The table below lists formation energy, elastic constant C12 and elastic constant C44 for 20 crystals of three elements, all calculated with PBEsol in the unnamed code.

| crystal | formation energy (eV/atom) | C12 (GPa) | C44 (GPa) |
|---|---|---|---|
| GaCd3N (Pm-3m) | 0.4895 | 64.49 | 14 |
| Na3AgO2 (R-3m) | -0.8474 | 33.29 | 2 |
| ZnSnSe2 (R-3m) | -0.4029 | 52.87 | 28 |
| Th2GaH4 (I4/mcm) | -0.5898 | 63.13 | 65 |
| SrSn2Sb2 (P-3m1) | -0.3161 | 58.25 | 12 |
| Nb2W2C3 (I4/mmm) | -0.2462 | 131.61 | 136 |
| Cd2SeS (P4/mmm) | -0.5027 | 62.01 | 31 |
| TiVGe (I4/mmm) | -0.6338 | 176.24 | 85 |
| ZnAgPt2 (P4/mmm) | -0.2258 | 172.58 | 83 |
| TiTa4Mo5 (P4/mmm) | -0.1592 | 165.24 | 45 |
| Y2Sc2Si3 (P-6m2) | -0.4079 | 67.61 | 25 |
| NiRu2Si6 (I4/mmm) | -0.3890 | 152.94 | 73 |
| LiSc2Co (Heusler) | -0.1550 | 51.22 | 20 |
| SrGeF6 (Fm-3m) | -3.0818 | 10.62 | 7 |
| ZrNiGe (P6_3mc) | -0.8507 | 117.33 | 106 |
| V2AlN (P6_3/mmc) | -0.9043 | 70.42 | 153 |
| Al6Cu3Ir (P3m1) | -0.3957 | 88.20 | 74 |
| HfZnO3 (R-3) | -2.6069 | 167.60 | 27 |
| BaHfZn2 (P4/mmm) | -0.0616 | 42.49 | 34 |
| Ni2CuSn (Heusler) | -0.1666 | 173.83 | 99 |

In most cases a higher elastic constant C12 goes along with a higher elastic constant C44. GaCd3N goes against this: its elastic constant C12 is higher than that of BaHfZn2 (64.49 GPa against 42.49 GPa), yet its elastic constant C44 is lower (14 GPa against 34 GPa). For elastic constant C12, the mean is 148.03 GPa across the 3 crystals that contain nickel and 86.93 GPa across the others.